### Results for crystals of three elements: formation energies

The following table gives the formation energies for 10 crystals of three elements. The values are results of PBEsol calculations run in SIESTA. The mean atomic mass is obtained from the formula of each compound and is therefore not an outcome of the calculations.

```
crystal   structure  mean atomic mass (u)  formation energy (eV/atom)
AlCu2Ru       F-43m                 63.79                     −0.1394
Ta3AlRu8        R3m                114.87                      0.0129
Y3Si6N11       P4bm                 29.47                     −1.6521
Ti2TaAl3     P4/mmm                 59.60                     −0.3611
Si2Ge3Sn       P3m1                 65.46                      0.0731
Co2NF           R3m                 37.72                     −0.5407
Cd6Te5Se       P2/m                115.95                     −0.2788
ZnGa2S4         I-4                 47.58                     −0.7922
K2SnCl6       Fm-3m                 45.51                     −1.6028
TiAlCu         P3m1                 46.13                     −0.0613
```

The crystals Si2Ge3Sn and Y3Si6N11 mark the two ends of the range in formation energy, with 0.0731 eV/atom and −1.6521 eV/atom, respectively. In general, the mean atomic mass is higher where the formation energy is higher. Against this tendency, Si2Ge3Sn has a higher formation energy than Cd6Te5Se (0.0731 eV/atom and −0.2788 eV/atom) but a lower mean atomic mass (65.46 u and 115.95 u). Averaged over the 4 crystals that contain aluminium, the formation energy is −0.1372 eV/atom. The average for the other crystals is −0.7989 eV/atom.